### Elastic constant C11 and bulk modulus of crystals that contain strontium

This table holds calculated values for 10 crystals that contain strontium. It gives their elastic constant C11 and bulk modulus. PBE+D3(BJ) in CP2K was used.

| crystal | structure | C11 (GPa) | bulk modulus (GPa) |
|---|---|---|---|
| RbSrIBr2 | P4/mmm | 45.13 | 17.47 |
| Sr3BiAs | Pm-3m | 81.95 | 30.30 |
| SrGa3 | Cu3Au type | 72.39 | 40.13 |
| Sr3PbO | Pm-3m | 85.98 | 42.73 |
| SrAgAs | P6_3/mmc | 131.33 | 54.50 |
| SrAu2 | P6/mmm | 118.75 | 58.44 |
| SrCaF4 | P4/mmm | 118.16 | 72.83 |
| SrSnO3 | cubic perovskite | 267.13 | 133.63 |
| SrGe2PbO6 | P4/mmm | 262.35 | 151.63 |
| SrCaGe2O6 | P4/mmm | 288.90 | 160.68 |

The bulk modulus is highest for SrCaGe2O6 (160.68 GPa) and lowest for RbSrIBr2 (17.47 GPa). The bulk modulus and the elastic constant C11 tend to rise together. A higher bulk modulus mostly goes with a higher elastic constant C11.

One exception is SrCaF4. It has a higher bulk modulus than SrAgAs (72.83 GPa against 54.50 GPa), but a lower elastic constant C11 (118.16 GPa against 131.33 GPa). Split the table into the 4 crystals that contain oxygen and the rest. The mean bulk modulus is 122.17 GPa for the first group and 45.61 GPa for the second.